# Densities of states near the Fermi level calculated for crystals of three elements

Using SIESTA, we computed the densities of states near the Fermi level of 7 crystals of three elements at the PBE level. The results are listed in the table. All calculations were performed on structures that had previously been relaxed with LDA. The column for the mean atomic mass contains values derived from the chemical formulae, not from the calculations.

```
crystal           DOS within 0.2 eV of the Fermi level (states/eV per atom)  mean atomic mass (u)
CoNiSi4 (R-3m)                                                          0.2                  38.3
TiSiGe (Fdd2)                                                           0.3                  49.5
Nb3Cr2N5 (P-6m2)                                                        0.4                  45.3
Ta3Nb3C4 (P3m1)                                                         0.6                  87.0
Co2Ni2Cu (R3m)                                                          1.0                  59.8
TiNbCo6 (P4/mmm)                                                        1.1                  61.8
AlCo6W (P4/mmm)                                                         1.2                  70.6
```

In general, the mean atomic mass increases with the density of states near the Fermi level, so that a higher density of states near the Fermi level mostly goes along with a higher mean atomic mass. For TiNbCo6 and Ta3Nb3C4 the trend is reversed: TiNbCo6 has the higher density of states near the Fermi level of the two (1.1 states/eV per atom against 0.6 states/eV per atom), while its mean atomic mass is lower (61.8 u against 87.0 u). The mean density of states near the Fermi level is 0.9 states/eV per atom among the 4 crystals that contain cobalt and 0.4 states/eV per atom among the remaining ones.